We calculated the substitution energy and change in volume per atom of 11 molybdenum-doped crystals with SevenNet-l3i5, running the calculations in SevenNet 0.13.0. The table gathers the results.

```
crystal    crystal structure                                                               defect  substitution energy (eV)  change in volume (%)
VRh                   P4/mmm                                           Mo-doped, cell of 32 atoms                       0.3                   0.6
HfTi2NbN4               P3m1                                           Mo-doped, cell of 32 atoms                       2.9                   0.3
ZrHfTiN3                P3m1   Mo-doped, +3% biaxial strain in the (0001) plane, cell of 24 atoms                       3.2                   0.1
Nb3W                   Fm-3m                                           Mo-doped, cell of 32 atoms                       0.0                   0.0
NbC                   I4/mmm  Mo-doped, −0.8% biaxial strain in the (001) plane, cell of 32 atoms                       1.1                  -0.2
ZrTa4C5                 C2/m                                           Mo-doped, cell of 30 atoms                       1.3                  -0.3
TiNbCo4                F-43m                                           Mo-doped, cell of 24 atoms                       0.3                  -0.6
TiNbB2                  Amm2                                           Mo-doped, cell of 28 atoms                       0.1                  -0.8
AuSn               NiAs type                                           Mo-doped, cell of 32 atoms                       2.8                  -1.1
Nb2AsP                    Cm                                           Mo-doped, cell of 24 atoms                       0.6                  -1.2
ZrHfC2                  R-3m                                           Mo-doped, cell of 28 atoms                       2.0                  -1.2
```

The highest substitution energy belongs to Mo-doped ZrHfTiN3 (3.2 eV), the lowest to Mo-doped Nb3W (0.0 eV). For change in volume per atom and substitution energy, this table shows no clear relation. Each defect is neutral, and its energy is for atoms exchanged with the pure elements.